The table lists the outward shift of the neighbours, maximum shift of a host atom and defect formation energy of 8 point defects in crystals that contain strontium. All values were calculated with PET-OMat-S in UPET 0.3.1.

| crystal | crystal structure | defect | mean outward shift of neighbours (Å) | max. shift of a host atom (Å) | defect formation energy (eV) |
|---|---|---|---|---|---|
| SrCuP | P6_3/mmc | Cu vacancy, cell of 23 atoms | 0.076 | 0.086 | 0.60 |
| SrMg4Ti | P-6m2 | Mg-on-Ti antisite, cell of 36 atoms | −0.060 | 0.115 | −0.91 |
| SrCd2SbP | P3m1 | Sr vacancy, cell of 29 atoms | −0.033 | 0.193 | 3.37 |
| SrMg2N2 | P-3m1 | Mg vacancy, cell of 29 atoms | 0.202 | 0.253 | 3.65 |
| SrAl2 | cubic Laves | Sr vacancy, cell of 23 atoms | −0.017 | 0.259 | 1.30 |
| Sr2ZrSnO6 | I4/m | Sr-on-Zr antisite, cell of 40 atoms | 0.202 | 0.293 | 8.30 |
| BaSrIn4As4 | P-3m1 | As vacancy (site 2 of 2), cell of 29 atoms | −0.300 | 0.303 | 2.09 |
| Ba2SrTi3O9 | Amm2 | Ti vacancy (site 2 of 2), cell of 29 atoms | 0.195 | 0.399 | 13.88 |

The Ti vacancy in Ba2SrTi3O9 has the highest defect formation energy in the table, at 13.88 eV. The Mg-on-Ti antisite in SrMg4Ti has the lowest, at −0.91 eV. Where the maximum shift of a host atom is larger, the defect formation energy is mostly higher too. The Sr vacancy in SrAl2 and the Sr vacancy in SrCd2SbP break the tendency. With 0.259 Å, the maximum shift of a host atom of the Sr vacancy in SrAl2 is larger than the 0.193 Å of the Sr vacancy in SrCd2SbP. Its defect formation energy, 1.30 eV, is lower than the 3.37 eV of the Sr vacancy in SrCd2SbP.